Calculations with rev-vdW-DF2 in VASP provided the band gap and mean nearest-neighbour distance of 15 crystals of space group Pmn2_1, which are summarized in the table below. Note on the table: the mean atomic mass follows from the formula and is not an output of the calculations.

| crystal | band gap (eV) | mean nearest-neighbour distance (Å) | mean atomic mass (u) |
|---|---|---|---|
| NbBrN | 0.0 | 2.14 | 62 |
| ReSnTe2S2 | 0.0 | 2.54 | 104 |
| ReWTe2S2 | 0.0 | 2.51 | 115 |
| Ga2PCl | 0.0 | 2.42 | 51 |
| WSnTe4 | 0.0 | 2.76 | 135 |
| PbSe4S | 0.0 | 2.40 | 93 |
| InNiCuSn | 0.0 | 2.61 | 89 |
| Pb2SeS | 0.3 | 2.99 | 131 |
| SnPbTeS | 0.3 | 2.83 | 121 |
| WSnSe4 | 0.0 | 2.55 | 103 |
| Ge2AsF | 0.6 | 2.33 | 60 |
| Sn2TeSe | 0.3 | 2.88 | 111 |
| WMoTe4 | 0.0 | 2.75 | 132 |
| Ga2NCl | 1.7 | 2.18 | 47 |
| WSnS4 | 0.0 | 2.42 | 72 |

The largest mean nearest-neighbour distance in the table belongs to Pb2SeS, at 2.99 Å, and the smallest to NbBrN, at 2.14 Å. When the crystals are compared pairwise, the one with the higher mean atomic mass mostly has the larger mean nearest-neighbour distance too. Not every pair follows the rule. For ReWTe2S2 the mean atomic mass is 115 u and for InNiCuSn it is 89 u, yet the mean nearest-neighbour distance of ReWTe2S2 (2.51 Å) is smaller than that of InNiCuSn (2.61 Å).